A table of density of states near the Fermi level and maximum atomic spin moment for crystals that contain cobalt

Below are calculated values of the density of states near the Fermi level and maximum atomic spin moment for 9 crystals that contain cobalt, obtained with PBE in CP2K. Each structure was first relaxed with PBEsol, and these calculations started from the result. The mean atomic mass needs no calculation, as it follows from the formula alone.

| crystal | structure | mean atomic mass (u) | DOS within 0.2 eV of the Fermi level (states/eV per atom) | max. spin moment of an atom (μB) |
|---|---|---|---|---|
| NbCo4W | F-43m | 85.41 | 1.6 | 0.4 |
| AlCoPt | I4mm | 93.67 | 1.1 | 1.0 |
| CoPt | NiAs type | 127.01 | 1.0 | 2.0 |
| MnFeCo2Ni4 | P-4m2 | 57.93 | 0.9 | 3.3 |
| Co2Cu | CdI2 type | 60.47 | 0.6 | 1.6 |
| Fe2Co | Fmmm | 56.87 | 0.6 | 2.5 |
| Fe2Co4AgSi | R-3m | 60.42 | 0.5 | 2.8 |
| CrCoTe2 | P-3m1 | 91.53 | 0.4 | 3.8 |
| CdCoO2 | Pmc2_1 | 50.84 | 0.3 | 2.7 |

On the whole, crystals with a higher density of states near the Fermi level tend to have a smaller maximum atomic spin moment, although the trend is not without exceptions. MnFeCo2Ni4 and CdCoO2 run against this tendency. Although the density of states near the Fermi level of MnFeCo2Ni4 is higher, 0.9 states/eV per atom as against 0.3 states/eV per atom, its maximum atomic spin moment (3.3 μB) is larger than that of CdCoO2 (2.7 μB). For the 3 crystals that contain iron, the mean maximum atomic spin moment comes to 2.9 μB, and for the rest it comes to 1.9 μB. Across the table, the maximum atomic spin moment ranges from 0.4 μB for NbCo4W to 3.8 μB for CrCoTe2.